With LAMMPS, the minimum optical phonon frequency, bulk modulus, longitudinal speed of sound and Poisson's ratio were computed at the Stillinger-Weber level for 10 crystals of four elements, which are collected in the following table.

```
crystal,structure,min. optical phonon at Γ (cm⁻¹),bulk modulus (GPa),longitudinal speed of sound (km/s),Poisson's ratio
Zn2CdHg2Te5,Imm2,33.39,46.52,3.22,0.332
Cd3HgTe2Se2,Pmm2,47.46,47.13,3.45,0.298
Zn5Hg2Te6Se,Imm2,29.84,52.96,3.51,0.334
ZnCd2Te2Se,Imm2,65.73,50.59,3.77,0.299
Cd6Te3SeS2,P31m,68.35,48.34,3.84,0.275
Zn5Cd5Te8S2,Cm,32.94,52.47,3.84,0.310
Zn2Cd3TeSe4,Cm,71.65,57.93,4.14,0.283
ZnCd5SeS5,P31m,93.72,63.74,4.87,0.243
Zn2Cd4TeS5,P3m1,40.67,73.09,5.04,0.276
Zn3CdSeS3,Cm,93.57,79.44,5.29,0.306
```

Among the listed crystals, the longitudinal speed of sound of Zn3CdSeS3 is highest and that of Zn2CdHg2Te5 is lowest, with 5.29 km/s and 3.22 km/s respectively. A tendency is seen for the longitudinal speed of sound to be higher where the bulk modulus is higher. Against this tendency, the longitudinal speed of sound of Zn5Hg2Te6Se (3.51 km/s) is lower than that of Cd6Te3SeS2 (3.84 km/s), even though the bulk modulus of Zn5Hg2Te6Se (52.96 GPa) is higher than that of Cd6Te3SeS2 (48.34 GPa). When the table is divided into the 3 crystals that contain mercury and the rest, mean values of the longitudinal speed of sound of 3.39 km/s and 4.40 km/s are found.